### Maximum gap near the Fermi level and substitution energy in point defects in crystals that contain carbon

The table lists the maximum gap near the Fermi level and substitution energy of 7 point defects in crystals that contain carbon, all calculated with PBEsol in VASP 6.6.1.

| crystal | crystal structure | defect | max. gap near the Fermi level (eV) | substitution energy (eV) |
|---|---|---|---|---|
| SiC | wurtzite | B-doped, cell of 36 atoms | 1.798 | 2.223 |
| Si3GeC4 | P3m1 | B-doped, cell of 32 atoms | 1.655 | 1.952 |
| ZrSiC2 | R3m | Ga-doped, cell of 28 atoms | 1.000 | 1.595 |
| Si5PbC6 | Cm | Ga-doped, cell of 24 atoms | 0.931 | 1.813 |
| Si3SnC4 | P3m1 | B-doped, −1.5% biaxial strain in the (0001) plane, cell of 32 atoms | 0.867 | 1.613 |
| BC2N | P222_1 | O-doped, −0.8% biaxial strain in the (010) plane, cell of 32 atoms | 0.755 | 1.307 |
| HfSiC2 | P3m1 | Al-doped, cell of 36 atoms | 0.624 | 1.197 |

The maximum gap near the Fermi level and the substitution energy mostly go up together in this table. Compare Ga-doped ZrSiC2 and Ga-doped Si5PbC6. The maximum gap near the Fermi level of Ga-doped ZrSiC2 is larger, 1.000 eV against 0.931 eV, but its substitution energy is lower: 1.595 eV against 1.813 eV. We find the largest maximum gap near the Fermi level for B-doped SiC, at 1.798 eV, and the smallest maximum gap near the Fermi level for Al-doped HfSiC2, at 0.624 eV. The defects are neutral, and their energies refer to atoms exchanged with the pure elements.